For 18 crystals that contain titanium, the density, mean nearest-neighbour distance and formation energy were calculated with PBEsol using VASP, and the results are collected in the table below. The column for mean atomic mass follows from each formula alone and is independent of the calculations.

\begin{tabular}{lrrrr}
\hline
crystal & density (g/cm³) & mean atomic mass (u) & mean nearest-neighbour distance (Å) & formation energy (eV/atom) \\
\hline
TiCo (WC type) & 6.85 & 53.4 & 2.4863 & -0.043 \\
TiMoPb2O6 (P4/mmm) & 8.82 & 65.4 & 2.1145 & -2.043 \\
Ti2Se (CdI2 type) & 5.63 & 58.2 & 2.5704 & -0.689 \\
YTi2NbO8 (I-4) & 5.21 & 33.8 & 1.8941 & -3.144 \\
Ti2Al12WMo (P4/mmm) & 4.81 & 43.7 & 2.6797 & -0.323 \\
Ti2Co3Ni (Amm2) & 7.88 & 55.2 & 2.4428 & -0.313 \\
ZrTi2CoSi4 (Pm) & 5.00 & 44.8 & 2.4061 & -0.651 \\
BaHfTi2O6 (R32) & 7.04 & 50.8 & 2.0226 & -2.995 \\
LaTiNO2 (I2\_12\_12\_1) & 6.41 & 46.6 & 2.0662 & -2.852 \\
TiVMo6N8 (P-3m1) & 8.51 & 49.2 & 2.1271 & -0.857 \\
Ti2TaW3 (P3m1) & 14.34 & 138.0 & 2.7205 & -0.061 \\
Ti2TaNbN4 (R3m) & 8.90 & 53.2 & 2.1316 & -1.558 \\
Ti2CoPdSi4 (Pm) & 5.43 & 46.7 & 2.3633 & -0.544 \\
Ti2NbVSi4 (Pmm2) & 5.16 & 44.0 & 2.5494 & -0.487 \\
TiNbN (P3m1) & 6.74 & 51.6 & 2.1042 & -1.253 \\
Hf3TiSe8 (Cmmm) & 7.75 & 101.3 & 2.6912 & -0.906 \\
TiAlBi2O6 (I4mm) & 7.93 & 58.9 & 1.9449 & -2.144 \\
TiNbO4 (P-42\_1m) & 5.13 & 34.1 & 1.9864 & -2.906 \\
\hline
\end{tabular}

Of the crystals listed, TiCo has the highest formation energy, at -0.043 eV/atom, and YTi2NbO8 the lowest formation energy, at -3.144 eV/atom. Taken as a whole, the table suggests that a higher formation energy usually accompanies a larger mean nearest-neighbour distance. An exception is Hf3TiSe8 compared with Ti2Co3Ni: although the mean nearest-neighbour distance of Hf3TiSe8 is larger (2.6912 Å against 2.4428 Å), its formation energy is lower (-0.906 eV/atom against -0.313 eV/atom). If the table is divided according to whether the crystals contain oxygen, the 6 that do have a mean formation energy of -2.681 eV/atom and the rest -0.640 eV/atom.